### Calculated band gaps of crystals of space group I4/mmm

The table lists band gaps for 7 crystals of space group I4/mmm, calculated with G0W0@PBEsol in VASP. Geometries come from an earlier relaxation with PBE. The mean atomic mass is not a calculated result but follows from the formula.

| crystal | mean atomic mass (u) | band gap (eV) |
|---|---|---|
| La2TeO2 | 87.48 | 3.133 |
| Y2TeO2 | 67.48 | 2.038 |
| Na2HgO2 | 55.71 | 3.459 |
| Sc2InN3 | 41.13 | 1.628 |
| Y2ScAlN4 | 38.22 | 1.192 |
| Ca2ZnN2 | 34.71 | 1.641 |
| Sc2AlN3 | 26.49 | 1.373 |

The band gap is largest for Na2HgO2 (3.459 eV) and smallest for Y2ScAlN4 (1.192 eV). A higher mean atomic mass generally goes with a larger band gap here, though not in every case.

An exception: La2TeO2 has a higher mean atomic mass than Na2HgO2 (87.48 u against 55.71 u), yet its band gap is smaller (3.133 eV against 3.459 eV). Averaged over the 3 crystals that contain oxygen, the band gap is 2.877 eV, against 1.458 eV for the rest.